The table below lists the band gap, electron affinity and ionisation energy of 10 sheets that contain iodine, all calculated with LDA in GPAW. The geometries used here come from an earlier relaxation with r2SCAN+D3(BJ).

| crystal | form | band gap (eV) | electron affinity (eV) | ionisation energy (eV) |
|---|---|---|---|---|
| MgI2 | 3 layers | 3.66 | 3.0 | 6.69 |
| Mg4I5Br3 | 2 layers | 3.68 | 3.1 | 6.74 |
| YSbI6 | single layer | 2.69 | 3.6 | 6.28 |
| SbI3 | single layer | 2.15 | 3.9 | 6.10 |
| SbAsI6 | single layer | 2.01 | 4.0 | 6.00 |
| BiI3 | 2 layers | 2.36 | 4.3 | 6.64 |
| PbI2 | 3 layers | 2.17 | 4.3 | 6.46 |
| ZrIN | 2 layers | 1.21 | 4.8 | 6.05 |
| HgI2 | 5 layers | 1.14 | 5.0 | 6.16 |
| SnPbI6 | 2 layers | 0.74 | 5.6 | 6.33 |

The largest band gap in the table belongs to Mg4I5Br3, at 3.68 eV, and the smallest to SnPbI6, at 0.74 eV. The band gap and the electron affinity tend to move in opposite directions: a larger band gap mostly goes with a smaller electron affinity. The trend does not hold for BiI3 and SbI3. Although the band gap of BiI3 is larger (2.36 eV against 2.15 eV), its electron affinity of 4.3 eV is larger than the 3.9 eV of SbI3.